Calculations with optB88-vdW, performed in SIESTA 5.4.2, provide the maximum zone-centre phonon frequency without LO shift and volume per atom of 8 crystals that contain scandium, which are shown in the table.

```
crystal,structure,"max. phonon at Γ, no LO shift (cm⁻¹)",volume per atom (Å³)
Sr2ScNbO6,Fm-3m,840.07,13.5
YScAlN3,P3m1,653.91,11.6
ScInN2,R-3m,565.99,12.4
YSc2InN4,I4/mmm,536.50,12.9
ScSbTeSe2,R3m,244.94,27.6
ScRhS,half-Heusler,242.76,17.6
ScBiTeSe2,R3m,237.82,28.5
ScRhSe,half-Heusler,216.26,19.2
```

Among the crystals in the table, Sr2ScNbO6 has the highest maximum zone-centre phonon frequency without LO shift, at 840.07 cm⁻¹, and ScRhSe the lowest, at 216.26 cm⁻¹. A larger volume per atom usually goes together with a lower maximum zone-centre phonon frequency without LO shift in this table. The comparison of Sr2ScNbO6 with ScInN2 runs against this pattern. Although Sr2ScNbO6 has a larger volume per atom (13.5 Å³ versus 12.4 Å³), its maximum zone-centre phonon frequency without LO shift of 840.07 cm⁻¹ is higher than that of ScInN2 (565.99 cm⁻¹).